### Table of volume per atom and density for crystals of three elements

Listed here are volume per atom and density for 9 crystals of three elements. The values were obtained from calculations with PBE in the unnamed plane-wave code. Unlike the other columns, the mean atomic mass follows from the formula alone.

```
crystal             volume per atom (Å³)  density (g/cm³)  mean atomic mass (u)
Zn4BeO (P3m1)                       15.6            5.072                 47.76
Hf6Al2O15 (P1)                      12.1            8.134                 59.34
Be3Cd2O3 (R-3m)                     14.0            4.457                 37.48
Zn2Si3N (P4/mmm)                    18.1            3.504                 38.17
Al3Ga3N2 (P3m1)                     15.1            4.385                 39.77
Ta3CrN4 (P-43m)                     15.0            8.998                 81.36
SnPb3S4 (Pm-3m)                     26.6            6.767                108.57
Lu3Pb3As2 (P6/mmm)                  38.5            6.991                162.04
TiWSi3 (P6/mmm)                     20.5            5.128                 63.19
```

Crystals with a higher density mostly have a higher mean atomic mass as well. An exception is seen for Hf6Al2O15 and SnPb3S4: Hf6Al2O15 has the higher density of the two (8.134 g/cm³ against 6.767 g/cm³), yet its mean atomic mass is lower (59.34 u against 108.57 u). Density is mean atomic mass divided by volume per atom. For SnPb3S4, the volume per atom is 26.6 Å³, against 12.1 Å³ for Hf6Al2O15, and this difference outweighs the heavier atoms of SnPb3S4. SnPb3S4 is therefore the less dense. Another exception is found for Ta3CrN4 and Lu3Pb3As2. Although Ta3CrN4 has the higher density (8.998 g/cm³ against 6.991 g/cm³), its mean atomic mass of 81.36 u is lower than that of Lu3Pb3As2 (162.04 u). A volume per atom of 38.5 Å³ is found for Lu3Pb3As2, against 15.0 Å³ for Ta3CrN4. Because density is mean atomic mass over volume per atom, this larger volume makes Lu3Pb3As2 the less dense of the two, even with its heavier atoms.